## How crystals of space group C2/m compare in volume per atom, net spin moment per atom and formation energy

For 10 crystals of space group C2/m, the volume per atom, net spin moment per atom and formation energy were calculated with PBE+U in VASP, and the table gathers the results. Unlike the other columns, the mean atomic mass comes straight from the formula rather than from the calculations.

| crystal | volume per atom (Å³) | net moment per atom (μB) | formation energy (eV/atom) | mean atomic mass (u) |
|---|---|---|---|---|
| FeNi3Ag4O8 | 12.2 | 0.2 | -0.928 | 49.46 |
| Ba2In2FeO6 | 16.6 | 0.3 | -2.151 | 59.65 |
| Li3Cr2AgO6 | 9.9 | 0.3 | -1.904 | 27.39 |
| Cr4Ru2O11 | 11.0 | 0.6 | -1.532 | 34.48 |
| Mn3GaCu3O8 | 13.6 | 0.2 | -1.418 | 36.88 |
| K2Cr9O19 | 11.9 | 0.6 | -1.878 | 28.34 |
| KCoW2O8 | 17.5 | 0.0 | -1.940 | 49.48 |
| Cs4K2Co2O5 | 23.9 | 0.0 | -1.394 | 62.13 |
| V4Pb2O9F2 | 12.6 | 0.0 | -2.388 | 47.07 |
| BaMn2FeO6 | 12.2 | 1.2 | -2.123 | 39.90 |

Crystals with a higher mean atomic mass tend to have a larger volume per atom as well. The rule does not hold for every pair. FeNi3Ag4O8 has a higher mean atomic mass than Mn3GaCu3O8 (49.46 u against 36.88 u), yet a smaller volume per atom (12.2 Å³ against 13.6 Å³). Averaged over the 3 crystals that contain potassium, the volume per atom comes to 17.8 Å³. For the others it is 12.6 Å³. No other crystal in the table reaches the volume per atom of Cs4K2Co2O5, 23.9 Å³, and none falls below that of Li3Cr2AgO6, 9.9 Å³.